# The surface energy, mean nearest-neighbour distance and band gap of films that contain lead

In this example, VASP 6.6.1 and PBEsol were used to calculate the surface energy, mean nearest-neighbour distance and band gap for 9 films that contain lead, and the results are collected in the table below.

| crystal | crystal structure | film | surface energy (J/m²) | mean nearest-neighbour distance (Å) | band gap (eV) |
|---|---|---|---|---|---|
| Mg5Pb(10-10) | P-62m | 4.8 Å | 0.79 | 3.1176 | 0.000 |
| Pb3SeS2(001) | Immm | 6.3 Å | 0.66 | 2.9169 | 0.000 |
| Pb2TeSe(11-20) | R-3m | 6.8 Å | 0.55 | 3.0268 | 0.000 |
| Pb3Te2Se(001) | Immm | 6.7 Å | 0.50 | 3.0668 | 0.000 |
| SnPb4Te5(11-20) | R-3m | 6.8 Å | 0.50 | 3.1073 | 0.000 |
| PbSO3(010) | P2_1/m | 8.0 Å | 0.43 | 1.7341 | 2.563 |
| MgPb(100) | C2/m | 16.4 Å | 0.43 | 3.1309 | 0.000 |
| PbTe(110) | rock salt | 9.1 Å | 0.32 | 3.0402 | 0.816 |
| Pb2TeS(11-20) | R-3m | 4.4 Å | 0.25 | 2.7781 | 1.480 |

Looking down the column, MgPb(100) has the largest mean nearest-neighbour distance in the table (3.1309 Å), while PbSO3(010) has the smallest (1.7341 Å). Next, compare band gap and mean nearest-neighbour distance. In this table, a larger band gap usually goes along with a smaller mean nearest-neighbour distance. Not every pair follows it. Compare PbTe(110) and Pb3SeS2(001): the band gap of PbTe(110) is 0.816 eV, that of Pb3SeS2(001) is 0.000 eV, but for the mean nearest-neighbour distance we find 3.0402 Å for PbTe(110) and 2.9169 Å for Pb3SeS2(001), so the mean nearest-neighbour distance of PbTe(110) is larger.